**Data on films with (11-20) faces: electron affinity, band gap and ionisation energy**

All electron affinity, band gap and ionisation energy values for the 7 films with (11-20) faces below were calculated in VASP at the HSE06 level. The calculations start from structures that had already been relaxed with PBEsol.

| crystal | crystal structure | film | electron affinity (eV) | band gap (eV) | ionisation energy (eV) |
|---|---|---|---|---|---|
| Ca2SF2(11-20) | – | 10 Å, Ca at the surface | 1.267 | 4.0 | 5.227 |
| Zn3SeS2(11-20) | P3m1 | 7.7 Å | 3.130 | 3.5 | 6.590 |
| MgZnSe2(11-20) | – | 8 Å, Se at the surface | 3.288 | 3.3 | 6.622 |
| KGdS2(11-20) | R-3m | 8.1 Å | 1.923 | 3.2 | 5.134 |
| ScGaN2(11-20) | P3m1 | 8.4 Å | 2.095 | 2.9 | 5.004 |
| AlInAs2(11-20) | R3m | 4.2 Å | 3.398 | 2.4 | 5.797 |
| AlGaSbP(11-20) | P3m1 | 6.1 Å | 4.413 | 1.0 | 5.446 |

In general, a larger electron affinity goes along with a smaller band gap in this set. The tendency does not hold for every pair. Zn3SeS2(11-20) has the larger electron affinity (3.130 eV against 1.923 eV for KGdS2(11-20)), yet its band gap of 3.5 eV is larger than that of KGdS2(11-20), at 3.2 eV. At one end of the range stands AlGaSbP(11-20), whose electron affinity of 4.413 eV is the largest in the table, and at the other end Ca2SF2(11-20), with 1.267 eV.